# Computed ionisation energy and band gap of films with (10-10) faces

For 13 films with (10-10) faces, we calculated the ionisation energy and band gap with r2SCAN, using the unnamed code. The results are collected in the table.

| crystal | crystal structure | film | ionisation energy (eV) | band gap (eV) |
|---|---|---|---|---|
| GaAs(10-10) | wurtzite | 7.0 Å | 5.20 | 1.461 |
| InP(10-10) | wurtzite | 14.2 Å | 5.35 | 1.287 |
| AlInCu2O4(10-10) | P-3m1 | 13.3 Å | 4.82 | 0.627 |
| Li2HCl(10-10) | R-3m | 5.8 Å | 5.88 | 4.570 |
| Mg2TeSe(10-10) | – | 7 Å, Se at the surface | 5.83 | 2.153 |
| MgZnO2(10-10) | R-3m | 5.2 Å | 4.02 | 1.034 |
| BN(10-10) | wurtzite | 11.0 Å | 6.63 | 4.367 |
| BaCl2(10-10) | P-62m | 13.8 Å | 7.21 | 5.296 |
| SiC(10-10) | wurtzite | 8.0 Å, H-capped | 5.16 | 3.364 |
| AlCuO2(10-10) | P6_3/mmc | 7.4 Å | 4.77 | 1.666 |
| SiSn(10-10) | wurtzite | 3.7 Å, H-capped | 5.03 | 1.696 |
| MgCdO2(10-10) | R-3m | 3.6 Å | 4.94 | 0.761 |
| CdTe(10-10) | P3_121 | 17.0 Å | 4.86 | 0.982 |

Of all crystals in the table, BaCl2(10-10) has the highest ionisation energy (7.21 eV), and MgZnO2(10-10) has the lowest ionisation energy (4.02 eV). If you compare the band gap and the ionisation energy column, you will see that a larger band gap mostly goes with a higher ionisation energy.

Not every pair fits. Take AlCuO2(10-10) (band gap 1.666 eV, ionisation energy 4.77 eV) and MgCdO2(10-10) (band gap 0.761 eV, ionisation energy 4.94 eV): AlCuO2(10-10) has the larger band gap, yet its ionisation energy is lower. Averaged over the 4 crystals that contain oxygen, the ionisation energy comes to 4.64 eV. The other crystals average 5.68 eV.